### Results for minimum optical phonon frequency and transverse speed of sound of crystals that contain silicon

In the table that follows, 11 crystals that contain silicon are listed together with their minimum optical phonon frequency and transverse speed of sound, as calculated with PET-OMat-S in UPET 0.3.1.

```json
[
  {"crystal": "CoNiW2Si8 (P2/m)", "min. optical phonon at Γ (cm⁻¹)": -72, "transverse speed of sound (km/s)": 3.2},
  {"crystal": "Ni7Si2Ge2 (P3m1)", "min. optical phonon at Γ (cm⁻¹)": 44, "transverse speed of sound (km/s)": 2.3},
  {"crystal": "Pt3RuSi3Ge (Pm)", "min. optical phonon at Γ (cm⁻¹)": 46, "transverse speed of sound (km/s)": 2.5},
  {"crystal": "TiTaW2Si4 (Pmm2)", "min. optical phonon at Γ (cm⁻¹)": 60, "transverse speed of sound (km/s)": 2.5},
  {"crystal": "Si3P4 (P31c)", "min. optical phonon at Γ (cm⁻¹)": 81, "transverse speed of sound (km/s)": 3.8},
  {"crystal": "ZrNb2IrSi4 (Pm)", "min. optical phonon at Γ (cm⁻¹)": 81, "transverse speed of sound (km/s)": 2.9},
  {"crystal": "NiRu2Si6 (I4/mmm)", "min. optical phonon at Γ (cm⁻¹)": 95, "transverse speed of sound (km/s)": 2.4},
  {"crystal": "Ta3Si5Ge (Cm)", "min. optical phonon at Γ (cm⁻¹)": 107, "transverse speed of sound (km/s)": 3.5},
  {"crystal": "WSiGe (Cmcm)", "min. optical phonon at Γ (cm⁻¹)": 124, "transverse speed of sound (km/s)": 3.6},
  {"crystal": "ZrHfTi2Si8 (Amm2)", "min. optical phonon at Γ (cm⁻¹)": 140, "transverse speed of sound (km/s)": 4.1},
  {"crystal": "ZrSi5SnC5 (P3)", "min. optical phonon at Γ (cm⁻¹)": 140, "transverse speed of sound (km/s)": 3.8}
]
```

At one end of the range lies ZrHfTi2Si8, with a transverse speed of sound of 4.1 km/s, and at the other end lies Ni7Si2Ge2, with a transverse speed of sound of 2.3 km/s. The minimum optical phonon frequency tends to be higher where the transverse speed of sound is higher.

The tendency does not hold for CoNiW2Si8 and NiRu2Si6. Here CoNiW2Si8 has the higher transverse speed of sound (3.2 km/s, against 2.4 km/s for NiRu2Si6), but its minimum optical phonon frequency, −72 cm⁻¹, is lower than the 95 cm⁻¹ found for NiRu2Si6. The 3 crystals that contain nickel have a mean transverse speed of sound of 2.6 km/s, while the mean for the remaining crystals is 3.3 km/s.

In the table, imaginary phonon frequencies are listed as negative values, and any such value indicates that the structure is not stable in the form considered.